**Minimum optical phonon frequency and elastic constant C13 of crystals of space group P4/mmm**

Below, minimum optical phonon frequency and elastic constant C13 for 10 crystals of space group P4/mmm. All of it was calculated in VASP at the PBEsol level.

| crystal | min. optical phonon at Γ (cm⁻¹) | C13 (GPa) |
|---|---|---|
| K4HI3 | -118 | 3.6 |
| HfTeF2 | -108 | 12.4 |
| ScAlSb2 | -76 | 32.6 |
| Ga3Co | -64 | 53.7 |
| KZn4As3 | 31 | 18.0 |
| NiPtRu2 | 91 | 240.4 |
| TaNbRu6 | 112 | 239.6 |
| YSc5N6 | 121 | 99.7 |
| Mg3BN3 | 145 | 51.7 |
| CoRu | 176 | 223.8 |

Crystals with a higher minimum optical phonon frequency tend to have a higher elastic constant C13 as well, though not in every case. Compare Mg3BN3 and NiPtRu2. The minimum optical phonon frequency of Mg3BN3 is higher (145 cm⁻¹ against 91 cm⁻¹), but its elastic constant C13 is lower (51.7 GPa against 240.4 GPa).

Negative values in the phonon column are how imaginary frequencies are listed. Any such value means the structure is unstable in this form.